The table lists 8 films that contain sulfur. For each one it gives the ionisation energy, band gap and electron affinity. All values were calculated with vdW-DF-C09 in SIESTA. The structures used here come from an earlier relaxation with PBEsol, which is another method.

| crystal | crystal structure | film | ionisation energy (eV) | band gap (eV) | electron affinity (eV) |
|---|---|---|---|---|---|
| KCSN(010) | Pbcm | 6.6 Å | 6.0 | 4.365 | 1.609 |
| MgZn4Se4S(11-20) | R3m | 4.0 Å | 6.1 | 2.872 | 3.178 |
| RbInS2(110) | I-42d | 5.2 Å | 4.7 | 2.849 | 1.849 |
| Mg2Si2SO5(100) | – | 12 Å, S at the surface | 5.9 | 2.525 | 3.382 |
| Cd5Te2SeS2(11-20) | R3m | 4.3 Å | 5.6 | 2.263 | 3.360 |
| CuAgS(100) | Cmcm | 7.8 Å | 5.6 | 1.566 | 4.024 |
| CdPbSeS(11-20) | R3m | 8.2 Å | 5.0 | 1.302 | 3.654 |
| Pb5Te2Se2S(11-20) | R3m | 6.6 Å | 4.6 | 0.554 | 4.043 |

Compare the ionisation energy and band gap columns. Mostly, where the ionisation energy is higher, the band gap is larger too. Take CuAgS(100) and RbInS2(110). The ionisation energy of CuAgS(100) is higher (5.6 eV vs. 4.7 eV), but its band gap is smaller (1.566 eV vs. 2.849 eV). This goes against the trend.